The table below lists the maximum atomic spin moment and gap between filled and empty levels I have calculated so far for 8 point defects in crystals that contain oxygen, using SCAN+rVV10 in VASP. For the structures I used geometries previously relaxed with r2SCAN.

| crystal | crystal structure | defect | max. spin moment of an atom (μB) | gap between filled and empty levels (eV) |
|---|---|---|---|---|
| SnPb3O6 | R-3 | 16.7% In | 0.1 | 0.0 |
| CaSnO3 | R-3 | 12.5% Ga | 0.1 | 0.0 |
| Ba2LaTaO6 | R-3 | Ti-doped, cell of 40 atoms | 0.1 | 0.0 |
| SiO2 | P4_2/mnm | P-doped, cell of 24 atoms | 0.4 | 0.1 |
| CaTaAlO5 | C2/c | Cd-doped, cell of 32 atoms | 0.3 | 0.2 |
| Ga2O3 | C2/m | Be-doped, cell of 40 atoms | 0.6 | 0.5 |
| CrIn2TeO8 | Cmmm | N-doped, cell of 24 atoms | 2.1 | 0.5 |
| Ba3V2O8 | R-3m | Hf-doped, cell of 26 atoms | 0.4 | 0.6 |

As far as I can see, the gap between filled and empty levels tends to follow the maximum atomic spin moment: where the maximum atomic spin moment is larger, the gap between filled and empty levels is usually larger too. I note an exception in Be-doped Ga2O3 compared with Hf-doped Ba3V2O8: its maximum atomic spin moment is larger (0.6 μB versus 0.4 μB), while its gap between filled and empty levels is smaller (0.5 eV versus 0.6 eV).